Below are the outward shift of the neighbours and density of states near the Fermi level of 10 point defects in crystals that contain lanthanum. Each value was computed with PBE in VASP.

```
crystal,crystal structure,defect,mean outward shift of neighbours (Å),DOS within 0.4 eV of the Fermi level (states/eV per atom)
LaNiBN,P4/nmm,"La vacancy, cell of 31 atoms",0.02,0.37
LaSb2As3,P-6m2,"Sb vacancy, cell of 23 atoms",0.10,0.42
LaScH4,R-3m,"H vacancy (4-fold site), cell of 23 atoms",0.05,0.38
LaIn5Ir,P4/mmm,"Ir-on-In antisite (11-fold site), cell of 28 atoms",-0.14,0.44
LaRu3C2,P6/mmm,"Ru-on-La antisite, cell of 36 atoms",-0.05,0.47
LaZn2,cubic Laves,"Zn vacancy, cell of 23 atoms",0.07,0.71
LaLuPt2Bi2,R3m,"La-on-Pt antisite (next to 4 Bi, 1 La and 3 Lu), cell of 24 atoms",0.17,0.35
LaY3Al8,P-4m2,"La-on-Y antisite (next to 12 Al and 4 Y), cell of 24 atoms",0.03,0.54
LaRu2P2,I4/mmm,"Ru-on-La antisite, cell of 25 atoms",0.01,0.44
Li2LaAl,Heusler,"La-on-Al antisite, cell of 32 atoms",0.18,0.51
```

Here the density of states near the Fermi level and the outward shift of the neighbours do not vary together in any recognizable way. The La-on-Al antisite in Li2LaAl has the largest outward shift of the neighbours in the table (0.18 Å). The smallest outward shift of the neighbours is found for the Ir-on-In antisite in LaIn5Ir (-0.14 Å).